Using PBEsol as implemented in VASP, we computed the band gap, formation energy, maximum zone-centre phonon frequency without LO shift and effective electron mass of 6 crystals that contain scandium, and the table shows them side by side.

```
crystal	band gap (eV)	formation energy (eV/atom)	max. phonon at Γ, no LO shift (cm⁻¹)	electron mass (mₑ)
Sc2Al2InN5 (I4/mmm)	0.7	-1.25	783.3	0.27
ScInAg2S4 (P2/m)	0.8	-0.77	381.1	0.33
ScAuSi (half-Heusler)	0.4	-0.73	268.6	0.63
YScN2 (P-4m2)	1.7	-1.63	577.7	0.75
ScNiAs (half-Heusler)	0.5	-1.03	271.4	1.01
ScAlB2N4 (R3m)	2.3	-0.95	1113.8	3.48
```

In most rows, band gap and maximum zone-centre phonon frequency without LO shift move together: a larger band gap usually comes with a higher maximum zone-centre phonon frequency without LO shift. The rule does not hold for every pair. ScInAg2S4 has a larger band gap than Sc2Al2InN5 (0.8 eV against 0.7 eV), yet a lower maximum zone-centre phonon frequency without LO shift (381.1 cm⁻¹ against 783.3 cm⁻¹).